Each row of the table is one of 6 point defects in crystals that contain gallium, and the columns give the defect formation energy, outward shift of the neighbours and maximum gap near the Fermi level. All values come from calculations with PBEsol, run in VASP 6.6.1.

| crystal | crystal structure | defect | defect formation energy (eV) | mean outward shift of neighbours (Å) | max. gap near the Fermi level (eV) |
|---|---|---|---|---|---|
| Ga2AsP | R3m | Ga-on-As antisite, cell of 28 atoms | 2.1 | -0.016 | 0.5 |
| GaInAsP | I2_12_12_1 | As vacancy, cell of 31 atoms | 2.6 | -0.226 | 0.3 |
| GaAlAs2 | Cm | Al vacancy (site 2 of 3), cell of 23 atoms | 3.6 | -0.157 | 0.6 |
| GaAlN2 | P3m1 | N vacancy (site 4 of 6), cell of 47 atoms | 3.7 | -0.075 | 1.9 |
| GaAl3N4 | Cm | N vacancy (site 2 of 4), −2.25% biaxial strain in the (001) plane, cell of 31 atoms | 4.9 | -0.061 | 2.0 |
| AlGaO3 | R3c | O vacancy, cell of 39 atoms | 5.5 | -0.066 | 2.9 |

The O vacancy in AlGaO3 has the highest defect formation energy in this set, 5.5 eV, while the Ga-on-As antisite in Ga2AsP has the lowest, 2.1 eV. Looking at the maximum gap near the Fermi level and the defect formation energy side by side, the two tend to rise together. The Ga-on-As antisite in Ga2AsP and the As vacancy in GaInAsP go against this tendency. The maximum gap near the Fermi level of the Ga-on-As antisite in Ga2AsP (0.5 eV) is larger than that of the As vacancy in GaInAsP (0.3 eV), yet its defect formation energy (2.1 eV) is lower than the defect formation energy of the As vacancy in GaInAsP (2.6 eV). Among the crystals, 3 contain arsenic. Their mean defect formation energy is 2.8 eV, compared with 4.7 eV for the others. The defects are neutral, and their energies are for atoms exchanged with the pure elements.